Results for crystals of space group P4/mmm that contain chlorine: band gap, effective electron mass and effective hole mass

For 9 crystals of space group P4/mmm that contain chlorine, the band gap, effective electron mass and effective hole mass were calculated with PBE in FLEUR. The results follow. Prior to the calculations, each structure was relaxed using PBEsol. Mean atomic masses are taken from the formulas, not from the calculations.

<table>
<tr><th>crystal</th><th>band gap (eV)</th><th>mean atomic mass (u)</th><th>electron mass (mₑ)</th><th>hole mass (mₑ)</th></tr>
<tr><td>CsPbBrCl2</td><td>1.63</td><td>98.18</td><td>0.21</td><td>0.17</td></tr>
<tr><td>Cs2BrCl</td><td>4.89</td><td>95.29</td><td>0.32</td><td>1.03</td></tr>
<tr><td>LuBi2ClO4</td><td>1.26</td><td>86.55</td><td>0.26</td><td>0.87</td></tr>
<tr><td>LiTl2BiCl6</td><td>1.61</td><td>83.74</td><td>0.20</td><td>0.20</td></tr>
<tr><td>CsSnBrCl2</td><td>0.33</td><td>80.48</td><td>0.08</td><td>0.05</td></tr>
<tr><td>YBi2ClO4</td><td>1.43</td><td>75.79</td><td>0.26</td><td>0.94</td></tr>
<tr><td>CsRbGe2Cl6</td><td>0.62</td><td>57.63</td><td>0.14</td><td>0.06</td></tr>
<tr><td>Rb4HCl3</td><td>3.29</td><td>56.15</td><td>0.51</td><td>1.94</td></tr>
<tr><td>LiAgCl2</td><td>1.35</td><td>46.43</td><td>0.30</td><td>0.65</td></tr>
</table>

The largest effective hole mass in the table belongs to Rb4HCl3 (1.94 mₑ), the smallest to CsSnBrCl2 (0.05 mₑ). A larger effective electron mass generally goes with a larger effective hole mass. An exception is LiAgCl2. With a larger effective electron mass than YBi2ClO4 (0.30 mₑ and 0.26 mₑ), it has the smaller effective hole mass (0.65 mₑ and 0.94 mₑ).